Calculated with MACE-MPA-0 in MACE, the bulk modulus, shear modulus and maximum zone-centre phonon frequency without LO shift of 7 crystals of space group Imm2 are listed here.

| crystal | bulk modulus (GPa) | shear modulus (GPa) | max. phonon at Γ, no LO shift (cm⁻¹) |
|---|---|---|---|
| CoIrRu | 293.47 | 175.6 | 186 |
| Ta2AsP | 201.57 | 122.0 | 340 |
| Hf2GeC | 88.95 | 56.3 | 349 |
| MgZn6O7 | 127.75 | 42.3 | 547 |
| Si4Ge4PbC | 70.23 | 27.3 | 489 |
| In4BAsP4 | 72.83 | 23.1 | 424 |
| Mg2Zn2CdSe5 | 47.87 | 19.0 | 300 |

A higher shear modulus tends to go with a higher bulk modulus, though not without exceptions. The tendency fails for Hf2GeC and MgZn6O7: shear modulus 56.3 GPa against 42.3 GPa, bulk modulus 88.95 GPa against 127.75 GPa. The crystal with the higher shear modulus, Hf2GeC, has the lower bulk modulus. Bulk modulus ranges from 47.87 GPa for Mg2Zn2CdSe5 to 293.47 GPa for CoIrRu. Some of these crystals exist only on paper, and calculations like these do not tell whether all of them can be made.